Below are the density and Young's modulus of 6 crystals that contain palladium. Every value was computed with LDA using VASP 6.6.1.

| crystal | density (g/cm³) | Young's modulus (GPa) |
|---|---|---|
| K2PdC2 (P-3m1) | 3.122 | 47.7 |
| CaPd (CsCl type) | 6.088 | 56.6 |
| Li2PdSb (F-43m) | 6.627 | 88.7 |
| Li2AlPd (F-43m) | 4.582 | 93.2 |
| AgAuPd2 (Heusler) | 14.048 | 96.7 |
| AuPd (P4/mmm) | 16.397 | 150.2 |

The Young's modulus ranges from 47.7 GPa for K2PdC2 up to 150.2 GPa for AuPd. On the whole, crystals with a higher Young's modulus also have a higher density, though the trend is not strict. This does not hold for Li2AlPd and CaPd. The Young's modulus of Li2AlPd is higher (93.2 GPa against 56.6 GPa), but its density of 4.582 g/cm³ is lower than the 6.088 g/cm³ of CaPd.